Outward shift of the neighbours, maximum shift of a host atom and defect formation energy of point defects in crystals that contain selenium

The 8 point defects in crystals that contain selenium in the table come with their outward shift of the neighbours, maximum shift of a host atom and defect formation energy. These are MACE-MPA-0 results from MACE.

| crystal | crystal structure | defect | mean outward shift of neighbours (Å) | max. shift of a host atom (Å) | defect formation energy (eV) |
|---|---|---|---|---|---|
| BeSe | zinc blende | Se vacancy, cell of 31 atoms | 0.540 | 0.540 | 2.4 |
| Mg2BeSeS2 | P3m1 | Be vacancy, cell of 23 atoms | 0.186 | 0.290 | 3.4 |
| Cr2SiGeSe6 | – | Cr vacancy, sheet, cell of 29 atoms | 0.165 | 0.184 | 2.2 |
| Mo4Se7S | – | Se vacancy (site 1 of 3), sheet, cell of 35 atoms | 0.093 | 0.095 | 2.3 |
| La2SeO2 | P-3m1 | Se vacancy, cell of 29 atoms | 0.053 | 0.057 | 4.5 |
| Ge6Te5Se | Cm | Ge vacancy (site 2 of 6), cell of 35 atoms | 0.014 | 0.251 | 0.1 |
| Mo3Se2S4 | – | S-on-Se antisite (site 2 of 2), sheet, cell of 27 atoms | −0.003 | 0.040 | −0.3 |
| Zn2InCuSe4 | I-42m | In vacancy, cell of 31 atoms | −0.138 | 0.139 | 2.7 |

The maximum shift of a host atom tends to follow the outward shift of the neighbours. Higher values of one mostly come with higher values of the other. The tendency does not hold for the Se vacancy in Mo4Se7S compared with the Ge vacancy in Ge6Te5Se. The Se vacancy in Mo4Se7S has the larger outward shift of the neighbours, 0.093 Å against 0.014 Å. Its maximum shift of a host atom of 0.095 Å is still smaller than the 0.251 Å of the Ge vacancy in Ge6Te5Se. Of all entries, the Se vacancy in BeSe has the largest maximum shift of a host atom, 0.540 Å. The S-on-Se antisite in Mo3Se2S4 has the smallest one, 0.040 Å.